### Computed densities of states at the Fermi level of selected crystals of space group P4/mmm

Listed are 8 crystals of space group P4/mmm together with their densities of states at the Fermi level. The values were calculated in FLEUR with PBEsol. All structures used here were previously relaxed with PBE. While the other quantities are calculated, the mean atomic mass is fixed by the chemical formula.

```
crystal,mean atomic mass (u),DOS at the Fermi level (states/eV per atom)
FeCoPd2,81.9,1.0
NaEuZn2,76.4,0.9
NaEuCd2,99.9,0.9
IrMoO6,48.0,0.4
Ba2TiNbO6,51.1,0.2
CaCuO2,33.9,0.2
BaSnSO2,64.0,0.2
CaCdO2,46.1,0.1
```

The density of states at the Fermi level and the mean atomic mass tend to increase together: where the density of states at the Fermi level is higher, the mean atomic mass is mostly higher too. IrMoO6 and BaSnSO2 illustrate that the relation is not strict: IrMoO6 has the higher density of states at the Fermi level of the two (0.4 states/eV per atom against 0.2 states/eV per atom), yet the lower mean atomic mass (48.0 u against 64.0 u). The density of states at the Fermi level ranges from 0.1 states/eV per atom for CaCdO2 to 1.0 states/eV per atom for FeCoPd2.